This entry gives the calculated work function and density of states near the Fermi level for 10 films that contain molybdenum, obtained with rev-vdW-DF2 in CP2K. A separate method, PBE, supplies the relaxed crystal structures used here.

```
crystal          crystal structure                    film  work function (eV)  DOS within 0.2 eV of the Fermi level (states/eV per atom)
ZrTiMo2Si4(100)                  –  8 Å, Zr at the surface               4.087                                                        0.6
MoSiC2(11-20)               P6_3mc                   4.7 Å               4.902                                                        0.3
WMoSi4(110)                   Cmme                   5.9 Å               5.022                                                        0.4
HfMo(010)                     Cmmm                  14.7 Å               4.162                                                        1.1
MoB4(110)                     Immm                  10.2 Å               5.256                                                        0.2
TiAl6Mo(010)                  C2/m                   7.6 Å               4.668                                                        0.6
TaMoN2(10-10)                P-3m1                  10.0 Å               4.528                                                        0.4
Nb2MoCN2(11-20)              P-6m2                   8.9 Å               4.386                                                        0.5
WMoN2(100)                    Imm2                   8.6 Å               4.672                                                        0.6
ReMoTe2S2(110)                Imm2                   5.1 Å               4.751                                                        0.4
```

A larger work function generally goes along with a lower density of states near the Fermi level in this table, although the trend is not strict. Compared with Nb2MoCN2(11-20), TiAl6Mo(010) has a larger work function (4.668 eV against 4.386 eV) and still a density of states near the Fermi level that is higher (0.6 states/eV per atom against 0.5 states/eV per atom). MoB4(110) shows the largest work function in the table, at 5.256 eV, while ZrTiMo2Si4(100) shows the smallest work function, at 4.087 eV.